Calculated values of band gaps are tabulated for 7 crystals that contain sodium. The method is mTASK and the program VASP 6.6.1. The crystal structures had previously been relaxed with HSE06. The mean atomic mass is fixed by the formula and is not an output of the calculations.

```
crystal           structure  mean atomic mass (u)  band gap (eV)
Na2CO3             P6_3/mmc                 17.66            7.2
NaLiCO3            P6_3/mmc                 14.99            7.2
Na3LiC2O6             P-6m2                 16.33            7.2
NaScO2                 R-3m                 24.99            5.5
NaO                P4_2/mnm                 19.49            5.4
NaTaO3     cubic perovskite                 50.39            3.5
NaAlHg2S4             I-42m                 72.42            2.2
```

Crystals that contain carbon (3 of them) have an average band gap of 7.2 eV, and the others one of 4.2 eV. There is a general tendency for the mean atomic mass to decrease as the band gap increases. The tendency does not hold for NaScO2 and NaO. Although NaScO2 has the larger band gap of the two (5.5 eV, 5.4 eV), its mean atomic mass of 24.99 u is higher than the 19.49 u of NaO. These results say nothing about whether every crystal listed can actually be made. Some of them exist only on paper.